## Table of band gaps for crystals that contain oxygen

The table holds calculated band gaps. It covers 11 crystals that contain oxygen. The calculations used LDA in SIESTA. A relaxation with PBE preceded these calculations. The mean atomic mass is not a calculated result. It follows from the formula.

| crystal | mean atomic mass (u) | band gap (eV) |
|---|---|---|
| CoNiO2 (Pmmm) | 37 | 0.00 |
| Ca9Ge2SnO3 (P-3m1) | 45 | 0.00 |
| BaSrRu2O6 (Imm2) | 52 | 0.00 |
| BaSrTiRuO6 (P4/mmm) | 47 | 0.00 |
| Sr2RuSnO6 (Fm-3m) | 49 | 0.00 |
| Zn5CdO6 (P3m1) | 45 | 0.21 |
| ScBi3O6 (P-3m1) | 77 | 0.94 |
| GeCO4 (Cc) | 25 | 3.36 |
| HfO2 (fluorite) | 70 | 3.61 |
| HfO2 (Pca2_1) | 70 | 4.10 |
| Y2O3 (Pbcn) | 45 | 4.16 |

Crystals that contain strontium: 3 entries, mean band gap 0.00 eV. All others: mean band gap 2.05 eV. No consistent relation between the mean atomic mass and the band gap appears in this set.